### Table of net spin moment per atom and band gap for crystals that contain tungsten

Calculated with HSE06 in VASP 6.6.1, the net spin moment per atom and band gap of 14 crystals that contain tungsten are set out below. The geometries were taken from an earlier relaxation with PBEsol. The column of mean atomic mass follows directly from each formula rather than from the calculations.

```
crystal           net moment per atom (μB)  band gap (eV)  mean atomic mass (u)
WMoO5 (C2/m)                         0.206            0.0                 51.40
Ba2CuWO6 (Fm-3m)                     0.100            0.0                 61.80
CuWPb2O6 (Fm-3m)                     0.100            0.0                 75.78
NbVWMoO10 (Pmm2)                     0.000            0.0                 41.69
CrW2S6O3 (Cmmm)                      0.242            0.0                 55.00
TiWCN (P3m1)                         0.251            0.0                 64.43
Ba2CoWO6 (Fm-3m)                     0.300            0.0                 61.34
Ba2MnWO6 (Fm-3m)                     0.500            2.0                 60.94
V2WMoO10 (P-4)                       0.143            2.1                 38.69
MnWO4 (P2/c)                         0.833            2.1                 50.46
Ca2NiWO6 (Fm-3m)                     0.200            3.4                 41.87
Sr2NiWO6 (Fm-3m)                     0.200            3.7                 51.38
Ba2NiWO6 (Fm-3m)                     0.200            3.9                 61.32
Li2NiW2O8 (P-1)                      0.154            4.0                 43.71
```

The largest net spin moment per atom in the table belongs to MnWO4, at 0.833 μB, and the smallest to NbVWMoO10, at 0.000 μB. There is no evident connection here between net spin moment per atom and mean atomic mass.